### Calculated formation energy and volume per atom of crystals of space group Pmna

For 7 crystals of space group Pmna, the formation energy and volume per atom were calculated with PBE using VASP 6.6.1, and the results are given below. Mean atomic masses are taken from the formulas, while all other values are calculated.

```
crystal    mean atomic mass (u)  formation energy (eV/atom)  volume per atom (Å³)
SrGaSi                       62                       -0.41                  24.3
NiAu3Pb2                    177                        0.03                  20.6
HgPdO2                       85                       -0.37                  15.3
ZnPdO2                       51                       -0.89                  12.6
MgPdO2                       41                       -1.51                  12.4
Sr2ZrHfO6                    54                       -3.36                  14.1
CdPdO2                       63                       -0.73                  14.6
```

The volume per atom ranges from 12.4 Å³ for MgPdO2 to 24.3 Å³ for SrGaSi. The volume per atom generally follows the formation energy: a higher formation energy mostly comes with a larger volume per atom. NiAu3Pb2 has a higher formation energy than SrGaSi (0.03 eV/atom against -0.41 eV/atom), yet its volume per atom is smaller: 20.6 Å³ against 24.3 Å³. Averaged over the 4 crystals that contain palladium, the volume per atom is 13.7 Å³, compared with 19.7 Å³ for the rest. Volumes from PBE are usually slightly larger than measured ones, which makes the densities slightly too low.